**Calculated volume per atom and band gap for a set of crystals of space group P6_3mc**

This screening covered 8 crystals of space group P6_3mc. Their volume per atom and band gap were computed with SCAN in VASP 6.6.1 and are collected in the table. The mean atomic mass column needs no calculation, since it is fixed by the formula of each crystal.

```
crystal  volume per atom (Å³)  band gap (eV)  mean atomic mass (u)
WC                      12.48           0.00                  97.9
TaC                     13.75           0.00                  96.5
KSnAs                   31.46           0.56                  77.6
WSiC2                   11.54           0.00                  59.0
TaSiC2                  12.17           0.00                  58.3
HfSi2C3                 12.02           1.29                  45.1
NbSiC2                  12.40           0.00                  36.3
Si2GeC3                 10.89           2.23                  27.5
```

The volume per atom ranges from 10.89 Å³ for Si2GeC3 to 31.46 Å³ for KSnAs. In this set, a larger volume per atom generally comes with a higher mean atomic mass, although the relation is not strict. The trend has exceptions. NbSiC2 has a larger volume per atom than WSiC2 (12.40 Å³ against 11.54 Å³), yet its mean atomic mass, 36.3 u, is lower than that of WSiC2, 59.0 u. If we split the table into crystals that contain silicon and those that do not, the 5 in the first group have a mean volume per atom of 11.80 Å³ and the rest a mean of 19.23 Å³.